Mean nearest-neighbour distance and density of states near the Fermi level of films with (110) faces

Calculated values of mean nearest-neighbour distance and density of states near the Fermi level for 15 films with (110) faces follow. All runs used PBE in Quantum ESPRESSO.

```
crystal,crystal structure,film,mean nearest-neighbour distance (Å),DOS within 0.2 eV of the Fermi level (states/eV per atom)
AlPt(110),CsCl type,6.6 Å,2.622,0.38
WSi2(110),I4/mmm,13.7 Å,2.556,0.46
Ti3NbN4(110),P4/mmm,8.6 Å,2.073,0.46
TiN(110),rock salt,7.5 Å,2.026,0.51
AlNi(110),CsCl type,6.1 Å,2.463,0.56
NbC(110),zinc blende,5.1 Å,2.037,0.56
CdRh2Pb3(110),Fmm2,5.0 Å,2.697,0.59
MnNi2Ge(110),Heusler,6.2 Å,2.461,0.60
YCu(110),CsCl type,14.7 Å,2.890,0.77
WMo(110),CsCl type,4.5 Å,2.583,0.87
WMo3(110),P4/mmm,4.5 Å,2.575,0.95
LuSe(110),rock salt,4.0 Å,2.688,1.02
CdCo2Si(110),P4/mmm,5.9 Å,2.430,1.21
FeCo3(110),P4/mmm,3.5 Å,2.390,1.30
NiCu(110),CsCl type,6.0 Å,2.429,1.47
```

Mean nearest-neighbour distance and density of states near the Fermi level show no clear relation in this table. AlNi(110) (2.463 Å) and NiCu(110) (2.429 Å) nearly match in mean nearest-neighbour distance. In density of states near the Fermi level they differ clearly, 0.56 states/eV per atom against 1.47 states/eV per atom. The density of states near the Fermi level ranges from 0.38 states/eV per atom for AlPt(110) to 1.47 states/eV per atom for NiCu(110).